This table gives calculated values of the effective hole mass and minimum direct gap for 9 single layers that contain selenium, with every calculation done in GPAW at the GLLB-SC level. For the structures, I used geometries that had been relaxed earlier with r2SCAN.

```
crystal	hole mass (mₑ)	minimum direct gap (eV)
Ga4TeSeS2	0.2	2.449
Ga4TeSe2S	0.2	2.408
Al4TeSe2S	0.3	2.770
In4TeSe2S	0.3	2.312
HfPtSe3S	0.3	1.303
ZrPtSe3S	0.4	1.293
ScBiSb2Se6	1.0	2.087
Ga2SeS	3.1	3.688
In2SeS	4.0	2.950
```

If the table is split into the 4 crystals that contain tellurium and the others, the mean effective hole mass is 0.2 mₑ for the first group and 1.8 mₑ for the second. Knowing the minimum direct gap of a crystal in this table does not give a clear indication of its effective hole mass.